The 13 point defects in crystals that contain hafnium in this table are compared by maximum shift of a host atom and gap between filled and empty levels. The calculations used PBE and were run in VASP 6.6.1.

| crystal | crystal structure | defect | max. shift of a host atom (Å) | gap between filled and empty levels (eV) |
|---|---|---|---|---|
| HfSn3O8 | Pmmm | O vacancy (site 4 of 4), cell of 23 atoms | 0.05 | 0.8 |
| HfO2 | Pca2_1 | O vacancy (4-fold site), cell of 23 atoms | 0.07 | 1.4 |
| ZrHfTi2Se8 | Pm | Hf-on-Ti antisite (site 2 of 2), cell of 24 atoms | 0.09 | 0.4 |
| ZrHfPtS6 | – | Hf-on-Pt antisite, sheet, cell of 36 atoms | 0.11 | 1.1 |
| HfTiPb2O6 | Pmm2 | O vacancy (next to 2 Hf), cell of 29 atoms | 0.14 | 0.7 |
| ZrHfGe2O8 | I-4 | Hf-on-Ge antisite (site 1 of 2), cell of 24 atoms | 0.18 | 4.0 |
| ZrHfTi2O8 | Cmm2 | H interstitial, cell of 25 atoms | 0.25 | 0.0 |
| HfTi2Si3C6 | P31m | Ti vacancy, cell of 35 atoms | 0.26 | 0.0 |
| HfSiO4 | F-43m | O vacancy, cell of 23 atoms | 0.31 | 3.7 |
| ZrHf2TiO8 | I-4 | H interstitial, cell of 25 atoms | 0.33 | 0.0 |
| BaSrHf2O6 | P4/mmm | Li interstitial, cell of 31 atoms | 0.39 | 0.0 |
| Hf2SiSnO8 | I-4m2 | Hf vacancy (8-fold site), cell of 23 atoms | 0.40 | 1.0 |
| ZrHfO4 | P2_1/m | Hf interstitial, cell of 25 atoms | 2.51 | 1.0 |

Knowing the maximum shift of a host atom of a crystal in this table does not allow a useful estimate of its gap between filled and empty levels. The maximum shift of a host atom is largest for the Hf interstitial in ZrHfO4 (2.51 Å) and smallest for the O vacancy in HfSn3O8 (0.05 Å).